Calculated shear modulus, minimum optical phonon frequency and Poisson's ratio for 9 crystals that contain sulfur. Method: Stillinger-Weber. Code: LAMMPS.

```
crystal,shear modulus (GPa),min. optical phonon at Γ (cm⁻¹),Poisson's ratio
Zn4HgS5 (I-4m2),21,45.41,0.373
Cd4Te2SeS (P-42m),25,78.50,0.276
CdHg2S3 (Imm2),29,70.37,0.306
Hg3TeS2 (P3m1),18,37.25,0.357
Cd2HgSeS2 (Imm2),32,77.45,0.270
ZnHg5SeS5 (P2),22,58.67,0.348
Cd2HgS3 (Imm2),35,85.81,0.266
ZnHg4S5 (R3m),26,32.65,0.347
Zn5Hg3S8 (Pm),28,45.47,0.352
```

- As Poisson's ratio goes up, minimum optical phonon frequency mostly goes down. A few rows do not fit.
- One case that does not fit: Zn4HgS5 against ZnHg4S5. The Poisson's ratio of Zn4HgS5 is higher (0.373 against 0.347). Its minimum optical phonon frequency is higher (45.41 cm⁻¹ against 32.65 cm⁻¹).
- Poisson's ratio is almost equal for ZnHg5SeS5 and ZnHg4S5, at 0.348 and 0.347. But minimum optical phonon frequency is 58.67 cm⁻¹ for ZnHg5SeS5 and 32.65 cm⁻¹ for ZnHg4S5.
- Minimum optical phonon frequency runs from 32.65 cm⁻¹ for ZnHg4S5 up to 85.81 cm⁻¹ for Cd2HgS3.